**Poisson's ratio and Debye temperature of crystals of space group P6_3/mmc**

I ran PBEsol calculations in the unnamed code for 9 crystals of space group P6_3/mmc, and the table collects the resulting Poisson's ratio and Debye temperature.

```
crystal    Poisson's ratio  elastic Debye temperature (K)
ThHg2               0.3160                          187.9
InTlS2              0.2986                          223.5
CeNiAs              0.2985                          322.4
Rb3Mo2Cl9           0.2845                          152.8
Zr2TlC              0.2349                          377.6
Nb2Al3Ni            0.2245                          577.8
Zr2GaC              0.2243                          484.8
Zr2InC              0.2193                          443.8
Zr2AlC              0.2052                          541.5
```

Of all the entries, ThHg2 comes out with the highest Poisson's ratio (0.3160) and Zr2AlC with the lowest (0.2052). If you compare Debye temperatures and Poisson's ratios, the crystals with the higher Debye temperatures mostly have the lower Poisson's ratios. InTlS2 and Rb3Mo2Cl9 are a case where the trend breaks. Although InTlS2 has the higher Debye temperature, at 223.5 K versus 152.8 K, its Poisson's ratio is higher, at 0.2986 versus 0.2845. The series Zr2AlC 0.2052, Zr2GaC 0.2243, Zr2InC 0.2193, Zr2TlC 0.2349 changes one element down a group, but the Poisson's ratio neither rises nor falls all the way. The mean Poisson's ratio is 0.2209 for the 4 crystals that contain zirconium and 0.2844 for all the others.